# Results for silver-doped crystals that contain oxygen: distance to the site's neighbours, gap between filled and empty levels and change in volume per atom

The table lists 10 silver-doped crystals that contain oxygen with their distance to the site's neighbours, gap between filled and empty levels and change in volume per atom. All values were calculated with r2SCAN in the unnamed code.

```
crystal	crystal structure	defect	mean distance to neighbours (Å)	gap between filled and empty levels (eV)	change in volume (%)
Cd3Cu2Sn3O8	C2	Ag-doped, cell of 32 atoms	2.8245	0.0	1.4
BaTiO3	Amm2	Ag-doped, cell of 40 atoms	2.1060	0.0	0.7
SnSiO4	I-4	Ag-doped, cell of 30 atoms	1.9498	0.0	-2.4
CaZnO2	P3m1	Ag-doped, cell of 48 atoms	2.2318	0.0	-0.5
Mg2GeO4	spinel	Ag-doped, cell of 56 atoms	2.2293	0.0	1.5
MgMoO4	C2/m	Ag-doped, cell of 24 atoms	2.2351	0.5	3.8
ZrO2	Pca2_1	Ag-doped, cell of 24 atoms	2.2437	0.6	0.0
Si2GeO6	C2	Ag-doped, cell of 36 atoms	1.9932	0.7	1.5
BaCu2O2	I4_1/amd	Ag-doped, cell of 30 atoms	2.0839	1.7	1.1
KSbO3	R-3	Ag-doped, cell of 40 atoms	2.7711	2.6	0.4
```

No clear connection between the gap between filled and empty levels and the change in volume per atom can be seen here.